Each row holds one of 6 sheets that contain nitrogen. The columns give the ionisation energy, band gap and electron affinity, calculated with HSE06@PBE in GPAW. A prior relaxation with PBEsol provided the structures for these calculations.

| crystal | ionisation energy (eV) | band gap (eV) | electron affinity (eV) |
|---|---|---|---|
| B3P2N | 4.631 | 1.52 | 3.12 |
| Ga3P2N | 5.341 | 2.17 | 3.18 |
| Al3P2N | 5.234 | 2.71 | 2.52 |
| ZrBrN | 6.889 | 2.85 | 4.04 |
| GaN | 6.196 | 3.57 | 2.63 |
| AlB3N4 | 6.414 | 5.13 | 1.28 |

Crystals with a higher ionisation energy mostly have a larger band gap as well. This is a tendency, and exceptions occur. Ga3P2N and Al3P2N go against this tendency. Ga3P2N has the higher ionisation energy of the two (5.341 eV against 5.234 eV). Yet its band gap is smaller (2.17 eV against 2.71 eV). AlB3N4 has the largest band gap, with 5.13 eV. B3P2N has the smallest, with 1.52 eV. A mean band gap of 2.13 eV holds for the 3 crystals that contain phosphorus. The remaining crystals give a mean of 3.85 eV.